Here the mean nearest-neighbour distance and formation energy of 13 crystals that contain titanium are shown. Each value was calculated in MACE, with MACE-MPA-0 as the method.

| crystal | structure | mean nearest-neighbour distance (Å) | formation energy (eV/atom) |
|---|---|---|---|
| TiNb3Al12 | Im-3m | 2.81 | -0.303 |
| TiAl | CsCl type | 2.77 | -0.265 |
| Ti3Si | P4_2/n | 2.57 | -0.502 |
| HfTiSiGe | Pm | 2.57 | -0.670 |
| HfTiSi2 | Pmc2_1 | 2.51 | -0.773 |
| TiNiSiGe | Pmn2_1 | 2.46 | -0.434 |
| HfTiSn2O6 | P4/mmm | 2.15 | -2.456 |
| Ba4Ti3SnO12 | R3m | 2.11 | -3.003 |
| TiSnPb2O6 | Pmm2 | 2.07 | -1.997 |
| BaTi2PbO6 | P4mm | 2.03 | -2.849 |
| TiO2 | Pnma | 1.87 | -3.214 |
| TiO2 | P6_222 | 1.82 | -3.173 |
| TiSi3O8 | P3m1 | 1.63 | -2.982 |

Of all crystals in the table, TiAl has the highest formation energy, -0.265 eV/atom, while TiO2 (Pnma) has the lowest formation energy, -3.214 eV/atom. As a rule, crystals with a higher formation energy are seen to have a larger mean nearest-neighbour distance as well, although there are exceptions. An exception to this tendency is formed by TiNiSiGe and HfTiSiGe. The formation energy of TiNiSiGe is higher (-0.434 eV/atom against -0.670 eV/atom), yet its mean nearest-neighbour distance (2.46 Å) is smaller than that of HfTiSiGe (2.57 Å). A second case of this kind is given by BaTi2PbO6 and Ba4Ti3SnO12. The formation energy is -2.849 eV/atom for BaTi2PbO6 and -3.003 eV/atom for Ba4Ti3SnO12, so it is higher for BaTi2PbO6. The mean nearest-neighbour distance, however, is 2.03 Å for BaTi2PbO6 and 2.11 Å for Ba4Ti3SnO12, which means that it is smaller for BaTi2PbO6. Clearly different values of mean nearest-neighbour distance are obtained for Ba4Ti3SnO12 (2.11 Å) and TiSi3O8 (1.63 Å), even though their formation energy is nearly the same (-3.003 eV/atom and -2.982 eV/atom).